## The work function, surface energy and band gap of films with (10-10) faces

The table lists the work function, surface energy and band gap of 6 films with (10-10) faces, calculated with PBE in ABINIT.

| crystal | crystal structure | film | work function (eV) | surface energy (J/m²) | band gap (eV) |
|---|---|---|---|---|---|
| KAu2(10-10) | P6_3/mmc | 15.0 Å | 2.70 | 0.3 | 0.000 |
| In(10-10) | R-3m | 9.3 Å | 3.85 | 0.3 | 0.000 |
| Hf2S(10-10) | P6_3/mmc | 8.8 Å | 3.91 | 2.0 | 0.000 |
| Al(10-10) | hcp | 9.9 Å | 4.08 | 0.8 | 0.000 |
| ReMo(10-10) | R-3m | 4.8 Å | 4.43 | 2.8 | 0.000 |
| Pt2B(10-10) | P6_3/mmc | 5.1 Å | 5.62 | 1.2 | 0.000 |

Although In(10-10) and Hf2S(10-10) are nearly equal in work function, 3.85 eV against 3.91 eV, they differ clearly in surface energy, 0.3 J/m² against 2.0 J/m². Crystals with a larger work function tend to have a higher surface energy as well, though not without exception. The trend does not hold for Al(10-10) and Hf2S(10-10). Although Al(10-10) has the larger work function, 4.08 eV compared with 3.91 eV, its surface energy of 0.8 J/m² is lower than that of Hf2S(10-10), 2.0 J/m².